Values for volume per atom, effective electron mass, density and formation energy of 10 crystals that contain tellurium come from HSE06 calculations run in the unnamed code.

| crystal | volume per atom (Å³) | electron mass (mₑ) | density (g/cm³) | formation energy (eV/atom) |
|---|---|---|---|---|
| YCuTe2 (I-42d) | 33.7 | 1.13 | 5.02 | -0.9217 |
| Al6Ag2As3PTe4 (Fmm2) | 26.3 | 0.38 | 4.52 | -0.5365 |
| Cu2HgSiTeSeS2 (Cm) | 22.5 | 0.17 | 5.79 | -0.4016 |
| GaInHgTe4 (I-4) | 34.1 | 0.12 | 6.22 | -0.4184 |
| Li3VTe4 (P-43m) | 36.0 | 1.93 | 3.36 | -0.7341 |
| Zn5Te2Se3 (R3m) | 25.5 | 0.13 | 5.34 | -0.7446 |
| La4TeSO4 (Cmmm) | 21.1 | 0.55 | 6.13 | -3.1956 |
| Na3VTe4 (P-43m) | 54.3 | 2.80 | 2.41 | -0.6634 |
| Hg3PbTe4 (P-43m) | 38.5 | 0.20 | 7.11 | -0.2329 |
| CaCu2Te2 (P-3m1) | 24.3 | 0.38 | 5.78 | -0.8263 |

Na3VTe4 tops the table in effective electron mass with 2.80 mₑ, while GaInHgTe4 sits at the bottom with 0.12 mₑ. Crystals with a higher density mostly have a smaller effective electron mass. Compare La4TeSO4 and Zn5Te2Se3: the density of La4TeSO4 is higher (6.13 g/cm³ against 5.34 g/cm³), while its effective electron mass is larger (0.55 mₑ against 0.13 mₑ). For the 3 entries that contain mercury, the effective electron mass averages 0.16 mₑ. The remaining ones average 1.04 mₑ.